The table lists the bulk modulus and refractive index of 18 crystals of space group P3m1. All values were calculated with PBEsol in VASP.

<table>
<tr><th>crystal</th><th>bulk modulus (GPa)</th><th>long-wavelength refractive index</th></tr>
<tr><td>MgZn2SeS2</td><td>66.18</td><td>2.395</td></tr>
<tr><td>MgCdSeS</td><td>53.68</td><td>2.361</td></tr>
<tr><td>Sc3Ga2InN6</td><td>213.14</td><td>3.094</td></tr>
<tr><td>MgZnCd4S6</td><td>62.60</td><td>2.408</td></tr>
<tr><td>CsKSnF6</td><td>24.76</td><td>1.491</td></tr>
<tr><td>LaYS3</td><td>66.31</td><td>2.729</td></tr>
<tr><td>Mg4TiSiO8</td><td>115.81</td><td>1.785</td></tr>
<tr><td>Mg3CdSeS3</td><td>56.30</td><td>2.179</td></tr>
<tr><td>Mg3Cd3SeS5</td><td>57.85</td><td>2.281</td></tr>
<tr><td>CsKGeF6</td><td>14.71</td><td>1.449</td></tr>
<tr><td>Mg3AsP</td><td>60.27</td><td>3.180</td></tr>
<tr><td>Mg3Zn2CdS6</td><td>64.22</td><td>2.251</td></tr>
<tr><td>MgZnCdS3</td><td>64.27</td><td>2.326</td></tr>
<tr><td>YAlInN3</td><td>190.91</td><td>2.891</td></tr>
<tr><td>CsTiTlCl6</td><td>10.40</td><td>1.987</td></tr>
<tr><td>GeSiC2</td><td>203.92</td><td>2.754</td></tr>
<tr><td>HfSiC2</td><td>175.44</td><td>3.460</td></tr>
<tr><td>AlAgS2</td><td>88.03</td><td>2.834</td></tr>
</table>

Where the bulk modulus is higher, the refractive index is usually higher too. For Mg4TiSiO8 and Mg3AsP the order is not as expected. Mg4TiSiO8 has a higher bulk modulus (115.81 GPa against 60.27 GPa) and a lower refractive index (1.785 against 3.180). Of all entries, Sc3Ga2InN6 has the highest bulk modulus (213.14 GPa). CsTiTlCl6 has the lowest (10.40 GPa).